The table lists the effective hole mass and minimum direct gap of 8 crystals of three elements, calculated with SCAN in VASP 6.6.1. The calculations were performed on structures relaxed beforehand with PBEsol. Of the quantities in the table, the mean atomic mass alone is fixed by the formula and is not a calculated result.

| crystal | hole mass (mₑ) | minimum direct gap (eV) | mean atomic mass (u) |
|---|---|---|---|
| Ga3InN4 (Pm) | 0.388 | 1.3 | 48 |
| PtSnS4 (Imma) | 0.634 | 1.3 | 74 |
| Hf5SiN8 (F-43m) | 0.709 | 1.5 | 74 |
| AlGa5P6 (P31m) | 0.300 | 1.8 | 47 |
| Ga2CdS4 (I-4) | 0.515 | 2.7 | 54 |
| YTaO4 (P2/c) | 1.855 | 4.9 | 56 |
| Li8HfO6 (R-3) | 1.284 | 6.3 | 22 |
| SiCO4 (P2_1) | 2.551 | 7.0 | 17 |

The effective hole mass ranges from 0.300 mₑ for AlGa5P6 to 2.551 mₑ for SiCO4. A larger minimum direct gap is, for most entries, accompanied by a larger effective hole mass. Compared with PtSnS4, AlGa5P6 combines a larger minimum direct gap (1.8 eV versus 1.3 eV) with a smaller effective hole mass (0.300 mₑ versus 0.634 mₑ), contrary to the tendency stated above. Separating the 3 crystals that contain oxygen from the others gives mean effective hole masses of 1.897 mₑ and 0.509 mₑ, respectively.